**Results for single layers: ionisation energy, electron affinity and minimum direct gap**

This table gathers calculated values of the ionisation energy, electron affinity and minimum direct gap for 7 single layers. All of them come from PBEsol+D3(BJ) calculations run in GPAW 26.7.0.

```
crystal,ionisation energy (eV),electron affinity (eV),minimum direct gap (eV)
CdBr2,7.08,3.7,3.35
BiI3,6.35,3.8,2.66
GaS,6.32,3.6,2.78
BN,5.89,1.2,4.65
BP,5.15,4.3,0.85
BAs,4.96,4.2,0.74
BSb,4.56,4.2,0.32
```

Comparing the columns shows that a smaller minimum direct gap mostly accompanies a larger electron affinity, even if the pattern has exceptions. One exception is BP compared with BSb. Although the electron affinity of BP is larger, at 4.3 eV against 4.2 eV, its minimum direct gap of 0.85 eV is larger than the 0.32 eV of BSb.